**Debye temperature, band gap and mean nearest-neighbour distance across crystals of three elements**

Here are 14 crystals of three elements, each with its Debye temperature, band gap and mean nearest-neighbour distance. The numbers come from calculations with revPBE+D3(BJ), run in CP2K.

```
crystal	structure	elastic Debye temperature (K)	band gap (eV)	mean nearest-neighbour distance (Å)
B3SbP2	Imm2	770.44	0.626	1.97
AlInO3	R32	582.79	2.396	1.98
MgCdO2	P4/mmm	512.52	0.386	2.28
Al2AsP	R3m	458.66	1.408	2.36
Al3As2P	P3m1	435.24	1.456	2.39
AlIn2As3	P3m1	270.99	0.310	2.53
AgTeSe2	I4/mmm	238.15	0.000	2.82
InAlSb2	P-4m2	231.84	0.689	2.70
AlIn2Sb3	P3m1	216.22	0.276	2.73
Cd2SeS	P-4m2	177.22	0.907	2.57
Cd5TeSe4	I-4m2	157.46	0.584	2.67
Cd2TeSe	P-4m2	156.01	0.601	2.70
Cd4TeSe3	P-43m	149.20	0.620	2.67
CsPbBr3	cubic perovskite	138.62	1.597	3.23
```

Of all the crystals here, B3SbP2 has the highest Debye temperature, at 770.44 K. CsPbBr3 has the lowest, at 138.62 K. Crystals with a larger mean nearest-neighbour distance tend to have a lower Debye temperature. AgTeSe2 and Cd4TeSe3 break the pattern. The mean nearest-neighbour distance of AgTeSe2, 2.82 Å, is larger than the 2.67 Å of Cd4TeSe3. Even so, its Debye temperature is higher: 238.15 K against 149.20 K. The 3 crystals that contain phosphorus have a mean Debye temperature of 554.78 K. The others average 257.37 K.